This table gives calculated values of the density and band gap for 9 crystals of space group Pmm2 that contain arsenic, obtained with PBE in the unnamed code. No calculation is involved in the mean atomic mass, which follows from the composition given by the formula.

```
crystal    mean atomic mass (u)  density (g/cm³)  band gap (eV)
In3Sb2As                 110.48             6.56           0.00
In5Sb3As2                108.92             6.67           0.00
In2SbAs                  106.58             6.27           0.00
Ga4Sb3As                  89.89             5.24           0.02
GaAs                      72.32             5.94           0.00
AlGa5As6                  68.76             4.82           0.41
Al3InAs4                  61.93             4.14           1.06
Al5GaAs6                  54.51             3.85           1.43
Al5As                     34.97             3.00           0.00
```

In5Sb3As2 has the highest density in the table (6.67 g/cm³). The lowest density is found for Al5As (3.00 g/cm³). Sorted by density, the crystals fall roughly into the same order by mean atomic mass. A higher density usually comes with a higher mean atomic mass. Compare In5Sb3As2 (density 6.67 g/cm³, mean atomic mass 108.92 u) with In3Sb2As (density 6.56 g/cm³, mean atomic mass 110.48 u). The density is higher for In5Sb3As2, but the mean atomic mass is lower, contrary to the tendency. The density follows from two quantities: the mean atomic mass and the volume per atom. Dividing the first (in u) by the second (in Å³) and multiplying by 1.6605 yields g/cm³. Among the 4 crystals that contain aluminium, the density averages 3.95 g/cm³, and among the others it averages 6.14 g/cm³.